# Calculated mean nearest-neighbour distance, formation energy and density of crystals that contain silver

The table lists the mean nearest-neighbour distance, formation energy and density of 16 crystals that contain silver, as calculated with r2SCAN in VASP. No calculation is involved in the mean atomic mass, which is fixed by the formula.

```
crystal                 mean nearest-neighbour distance (Å)  formation energy (eV/atom)  density (g/cm³)  mean atomic mass (u)
Ag6SbAsO8 (P23)                                       2.009                      -0.719            6.731                  60.7
Cu4Ag3 (I4/mmm)                                       2.588                       0.055            9.784                  82.5
Ag3Se2 (P-42_1m)                                      2.638                      -0.074            6.942                  96.3
AlAgAu (R3m)                                          2.673                      -0.134           10.947                 110.6
Zr4Ag4Si5Ge3 (I-42m)                                  2.708                      -0.353            6.879                  72.2
TaAlCuAg (F-43m)                                      2.718                       0.236           10.183                  94.8
ZnAg (CsCl type)                                      2.723                      -0.029            9.252                  86.6
NaSc2AgTeSe3 (Pmmm)                                   2.809                      -1.263            5.336                  73.2
InAg (Imma)                                           2.842                       0.013            8.795                 111.3
AgBi (NiAs type)                                      2.910                       0.115           10.262                 158.4
Ag3Au3Sn2 (P-6m2)                                     2.946                      -0.009           12.600                 144.0
NaSc2AgTe4 (P4/mmm)                                   2.957                      -1.006            5.686                  91.4
Cs2TiAg2Te4 (P4_2/mcm)                                2.968                      -0.890            5.256                 115.5
AgSbTe2 (P4/mmm)                                      3.027                      -0.042            7.146                 121.2
AgBiTe2 (R-3m)                                        3.063                      -0.182            8.018                 143.0
Cs2AgSbI6 (P4/mmm)                                    3.199                      -1.060            4.735                 125.7
```

In general, the mean nearest-neighbour distance is larger where the mean atomic mass is higher. An exception is seen for Ag3Se2 and NaSc2AgTeSe3: Ag3Se2 has the higher mean atomic mass of the two (96.3 u against 73.2 u), yet its mean nearest-neighbour distance is smaller (2.638 Å against 2.809 Å). Of the listed crystals, Cs2AgSbI6 has the largest mean nearest-neighbour distance, at 3.199 Å, and Ag6SbAsO8 the smallest, at 2.009 Å.